### Crystals that contain germanium with their computed band gaps

We calculated the band gaps for 10 crystals that contain germanium using HSE06@PBE in GPAW, and the results are gathered in the table. Structures were relaxed with PBE first, and the properties were then calculated on those fixed structures with a different method. The mean atomic mass column is derived from the formula and is not a computed property.

\begin{tabular}{lrrr}
\hline
crystal & structure & band gap (eV) & mean atomic mass (u) \\
\hline
Mg4SiGeO8 & C2/m & 4.918 & 23.28 \\
Si9Ge3N16 & P1 & 5.261 & 24.81 \\
SiGeO4 & Ima2 & 5.834 & 27.45 \\
SiGeO4 & Pmmm & 4.527 & 27.45 \\
YTaSiGeO8 & I-4m2 & 5.347 & 41.55 \\
ZrGeO3 & Amm2 & 3.520 & 42.37 \\
Si7Ge5 & P3m1 & 0.788 & 46.65 \\
HfSiGeN4 & Pm & 3.253 & 47.89 \\
GeSnN2 & Ima2 & 1.296 & 54.84 \\
Si3GePb4C8 & I-4m2 & 1.609 & 67.61 \\
\hline
\end{tabular}

Of all entries, SiGeO4 (Ima2) has the largest band gap (5.834 eV) and Si7Ge5 has the smallest band gap (0.788 eV). Crystals with a larger band gap tend to have a lower mean atomic mass, though the trend has exceptions. Compare SiGeO4 (Ima2) with Mg4SiGeO8. The band gap is 5.834 eV for SiGeO4 (Ima2) and 4.918 eV for Mg4SiGeO8, so SiGeO4 (Ima2) has the larger band gap. Even so, its mean atomic mass is higher: 27.45 u against 23.28 u. Averaged over the 5 crystals that contain oxygen, the band gap is 4.829 eV, compared with 2.441 eV for the rest.